The degree of spin polarisation near the Fermi level and lattice parameter a were calculated for 7 crystals of space group Amm2 that contain germanium. The method is PBEsol. The program is VASP.

```
crystal     degree of spin polarisation (%)  a (Å)
CoPd3Ge2                              51.52  4.673
Mn5FeGe2                              23.03  4.102
GdYGe2                                12.33  3.918
Gd2SiGe                               25.10  3.884
CoRu5Si2Ge                            12.75  3.818
CoPt5Si2Ge                            12.69  3.603
Co5PdSiGe2                            46.59  3.483
```

In this table, the lattice parameter a does not follow the degree of spin polarisation near the Fermi level in any clear way. The degree of spin polarisation near the Fermi level ranges from 12.33 % for GdYGe2 to 51.52 % for CoPd3Ge2.

Calculations like these cannot tell whether every crystal here can be made. Some are known only on paper.